## Work function, density of states near the Fermi level and mean nearest-neighbour distance for a set of films that contain tin

For 8 films that contain tin, work function, density of states near the Fermi level and mean nearest-neighbour distance were computed at the revPBE level using SIESTA 5.4.2 and are summarized in the table.

| crystal | crystal structure | film | work function (eV) | DOS within 0.2 eV of the Fermi level (states/eV per atom) | mean nearest-neighbour distance (Å) |
|---|---|---|---|---|---|
| Y2AlSi2Sn(010) | C2/m | 6.2 Å | 3.36 | 0.529 | 2.77 |
| PdSn4(110) | Ccce | 8.6 Å | 3.94 | 0.453 | 2.78 |
| Pt3SnSb2(10-10) | – | 11 Å, Sn at the surface | 4.04 | 0.485 | 2.77 |
| AuSn4(001) | Ccce | 10.0 Å | 4.05 | 0.486 | 2.88 |
| SnSb(0001) | – | 7 Å, Sn at the surface | 4.17 | 0.816 | 2.94 |
| Cu2AgSn(010) | P2_1/m | 6.7 Å | 4.20 | 0.319 | 2.72 |
| Ti3Sn3Se2O10(010) | – | 10 Å, Se at the surface | 5.46 | 0.181 | 2.07 |
| Ti3Sn3S2O10(010) | – | 10 Å, S at the surface | 5.56 | 0.127 | 2.06 |

Ti3Sn3S2O10(010) has the largest work function in the table (5.56 eV), and Y2AlSi2Sn(010) has the smallest work function (3.36 eV). The data show a general trend of density of states near the Fermi level falling with increasing work function.

SnSb(0001) deviates from this trend: its work function (4.17 eV) exceeds that of PdSn4(110) (3.94 eV), yet its density of states near the Fermi level (0.816 states/eV per atom) is higher than that of PdSn4(110) (0.453 states/eV per atom). For SnSb(0001) and Cu2AgSn(010), work function agrees closely (4.17 eV against 4.20 eV), but density of states near the Fermi level does not (0.816 states/eV per atom against 0.319 states/eV per atom).